Energy above the bulk, mean nearest-neighbour distance and layer spacing for a set of sheets that contain zirconium

The following table gathers calculated energy above the bulk, mean nearest-neighbour distance and layer spacing for 17 sheets that contain zirconium. The calculations were performed in UPET at the PET-MAD-S 1.6+D3(BJ) level.

```
crystal	form	energy above the bulk (J/m²)	mean nearest-neighbour distance (Å)	layer spacing (Å)
ZrHfN2Cl2	2 layers	0.23	2.3263	9.268
ZrNCl	2 layers	0.27	2.3377	9.258
ZrTe5	3 layers	0.29	2.8838	7.314
ZrSn3Se8	2 layers	0.33	2.7055	6.184
ZrHf3Se7S	2 layers	0.34	2.6260	6.179
ZrSnSe3S	2 layers	0.33	2.6454	6.173
Zr2HfSe6	2 layers	0.34	2.6703	6.160
ZrSe2	2 layers	0.34	2.6894	6.137
ZrPtSn2Se8	2 layers	0.33	2.6056	6.115
ZrHfSe2S2	2 layers	0.36	2.5872	6.082
ZrSeS	3 layers	0.36	2.6078	5.943
Zr3Se2S4	2 layers	0.35	2.5913	5.934
ZrSnS4	3 layers	0.34	2.5657	5.891
ZrHf4S10	2 layers	0.36	2.5421	5.834
ZrHf3S8	2 layers	0.35	2.5435	5.826
Zr2Hf3S10	2 layers	0.35	2.5471	5.817
ZrS2	5 layers	0.37	2.5664	5.787
```

No crystal in the table exceeds ZrHfN2Cl2 in layer spacing (9.268 Å), and none falls below ZrS2 (5.787 Å). On the whole, crystals with a higher energy above the bulk have a smaller layer spacing, though the tendency is not without exceptions. The tendency does not hold for ZrHf3Se7S and ZrPtSn2Se8. Although the energy above the bulk of ZrHf3Se7S is higher (0.34 J/m² as against 0.33 J/m²), its layer spacing of 6.179 Å is larger than the 6.115 Å of ZrPtSn2Se8. Likewise, ZrHfSe2S2 has a higher energy above the bulk than ZrSnS4 (0.36 J/m² and 0.34 J/m² respectively), but the layer spacing of ZrHfSe2S2, at 6.082 Å, is larger than that of ZrSnS4, at 5.891 Å. For the other crystals the mean layer spacing is 7.205 Å, while for the 10 that contain sulfur it is 5.947 Å.